Here we look at 10 zinc-doped crystals that contain arsenic. For each one, the table gives the change in volume per atom and distance to the site's neighbours, calculated with PBEsol using GPAW 26.7.0.

| crystal | crystal structure | defect | change in volume (%) | mean distance to neighbours (Å) |
|---|---|---|---|---|
| CdSnAs2 | R-3m | Zn-doped, cell of 28 atoms | -1.225 | 2.68 |
| Al4Sb3As | P-43m | Zn-doped, cell of 32 atoms | -0.461 | 2.57 |
| Al2Ga5As7 | R3m | Zn-doped, cell of 42 atoms | -0.278 | 2.43 |
| Ga3AlAs4 | Pmm2 | Zn-doped, cell of 32 atoms | -0.366 | 2.43 |
| AlGa2As3 | Imm2 | Zn-doped, cell of 30 atoms | -0.352 | 2.43 |
| InAs | zinc blende | Zn-doped, cell of 32 atoms | -1.641 | 2.46 |
| GaAlAs2 | Cm | Zn-doped, cell of 32 atoms | -0.318 | 2.43 |
| AlGaSbAs | Pmm2 | Zn-doped, cell of 32 atoms | -0.442 | 2.52 |
| GaInAs2 | Cm | Zn-doped, cell of 24 atoms | -2.544 | 2.44 |
| Al3Ga2As5 | R3m | Zn-doped, cell of 30 atoms | -0.355 | 2.43 |

Of all the crystals in the table, Zn-doped Al2Ga5As7 has the largest change in volume per atom, -0.278 %, and Zn-doped GaInAs2 has the smallest, -2.544 %. As a general tendency, the distance to the site's neighbours is smaller where the change in volume per atom is larger. Here is one case that does not fit: the change in volume per atom is -0.461 % for Zn-doped Al4Sb3As and -2.544 % for Zn-doped GaInAs2, while the distance to the site's neighbours is 2.57 Å for Zn-doped Al4Sb3As and 2.44 Å for Zn-doped GaInAs2, so Zn-doped Al4Sb3As has the larger distance to the site's neighbours of the two. The crystals that contain aluminium, 7 in all, have a mean change in volume per atom of -0.367 %, while the other crystals have a mean of -1.803 %.